We calculated the degree of spin polarisation near the Fermi level and net spin moment per atom of 8 crystals that contain selenium using LDA as implemented in GPAW 26.7.0. The table below collects the values. Before these calculations, the crystal structures had been relaxed with PBE. The average atomic mass came from the formula alone, not from the calculations.

| crystal | structure | degree of spin polarisation (%) | mean atomic mass (u) | net moment per atom (μB) |
|---|---|---|---|---|
| CdNiAg3Se4 | P-43m | 0.34 | 90 | 0.044 |
| IrMoTe2Se2 | P2/m | 18.65 | 117 | 0.079 |
| NaVSe2 | R-3m | 99.98 | 58 | 0.500 |
| FeSe | NiAs type | 43.43 | 67 | 1.090 |
| MnCuSe2 | P3m1 | 59.15 | 69 | 1.039 |
| Cr3Se4 | C2/m | 42.81 | 67 | 1.395 |
| CoCuSe2 | P3m1 | 15.44 | 70 | 0.262 |
| VSe | NiAs type | 45.90 | 65 | 1.021 |

The highest degree of spin polarisation near the Fermi level belonged to NaVSe2 (99.98 %), the lowest to CdNiAg3Se4 (0.34 %). Where the mean atomic mass was higher, the degree of spin polarisation near the Fermi level was usually lower.

One exception was MnCuSe2 compared with FeSe. Its mean atomic mass was higher, at 69 u versus 67 u, but its degree of spin polarisation near the Fermi level, at 59.15 %, was higher than the 43.43 % of FeSe. Although the mean atomic mass of MnCuSe2 (69 u) was close to that of CoCuSe2 (70 u), their degrees of spin polarisation near the Fermi level differed markedly, at 59.15 % and 15.44 %.